# Data for crystals that contain iridium: formation energy, maximum zone-centre phonon frequency without LO shift and density

The table below lists the formation energy, maximum zone-centre phonon frequency without LO shift and density of 15 crystals that contain iridium, as calculated with SevenNet-l3i5 in SevenNet.

| crystal | formation energy (eV/atom) | max. phonon at Γ, no LO shift (cm⁻¹) | density (g/cm³) |
|---|---|---|---|
| Na4IrRuO6 (C2) | -1.2572 | 515 | 5.67 |
| Al4CuIr (P4/mmm) | -0.4767 | 398 | 5.91 |
| Co3IrSi8 (Cmmm) | -0.4915 | 380 | 6.12 |
| Li4IrRuO6 (C2) | -1.4433 | 558 | 6.18 |
| KYIrO4 (I4mm) | -1.7573 | 635 | 6.70 |
| CsLaIrO4 (I4mm) | -1.6894 | 554 | 8.09 |
| Ni2PdIrSi4 (Pm) | -0.5628 | 370 | 8.11 |
| NiPd2IrSi4 (Pm) | -0.5645 | 393 | 8.37 |
| NiIrGe2 (Pmn2_1) | -0.3532 | 254 | 11.05 |
| Lu4Zn2CuIr (R-3m) | -0.5175 | 126 | 11.19 |
| TiCoIr (Imma) | -0.4700 | 326 | 11.76 |
| Cu2AgIr (C2/m) | 0.2713 | 221 | 12.46 |
| Fe2NiIr (P2/m) | 0.0292 | 265 | 12.52 |
| AgIrRu2 (C2/m) | 0.3703 | 201 | 13.96 |
| LiTlIr2 (P6_3/mmc) | 0.1896 | 408 | 14.50 |

LiTlIr2 is found to have the highest density in the table (14.50 g/cm³), while Na4IrRuO6 has the lowest (5.67 g/cm³). Crystals with a higher formation energy mostly have a higher density as well. Al4CuIr and CsLaIrO4 run against this tendency. Although Al4CuIr has the higher formation energy (-0.4767 eV/atom, compared with -1.6894 eV/atom for CsLaIrO4), its density of 5.91 g/cm³ is lower than the 8.09 g/cm³ of CsLaIrO4. Na4IrRuO6 and KYIrO4 constitute a further counterexample. The higher formation energy is obtained for Na4IrRuO6, at -1.2572 eV/atom compared with -1.7573 eV/atom for KYIrO4. Nevertheless, the density of Na4IrRuO6 (5.67 g/cm³) is lower than the 6.70 g/cm³ calculated for KYIrO4. The mean density is 6.66 g/cm³ among the 4 crystals that contain oxygen and 10.54 g/cm³ among those that do not.

It cannot be concluded from these calculations that all of the crystals listed can be made, since some exist only on paper.